# Minimum direct gaps of crystals that contain lead

For 7 crystals that contain lead, the minimum direct gaps were calculated with LDA in Quantum ESPRESSO, and the results are collected in the table. Structural relaxation was done beforehand with PBEsol, a different method from that of the calculations themselves. The column for mean atomic mass is derived from the formula rather than from the calculations.

```
crystal	structure	minimum direct gap (eV)	mean atomic mass (u)
SrPbF4	P4/mmm	4.73	62
TiPbBi2O6	R3	2.29	77
SiPb6O8	P6_3mc	2.28	93
ZrTiPb2O6	Amm2	2.22	65
HfTiPb2O6	P4/mmm	1.62	74
ZnPb5SeS5	P2	0.78	112
Pb5Te4S	C2/m	0.51	158
```

There is a tendency for the minimum direct gap to be smaller where the mean atomic mass is higher. One counterexample is TiPbBi2O6, whose mean atomic mass of 77 u is higher than that of ZrTiPb2O6 (65 u), although its minimum direct gap, 2.29 eV, is larger than the 2.22 eV of ZrTiPb2O6. The largest minimum direct gap in the table belongs to SrPbF4 (4.73 eV), the smallest to Pb5Te4S (0.51 eV).

These calculations say nothing about whether each crystal can be made, and some of the crystals exist only on paper.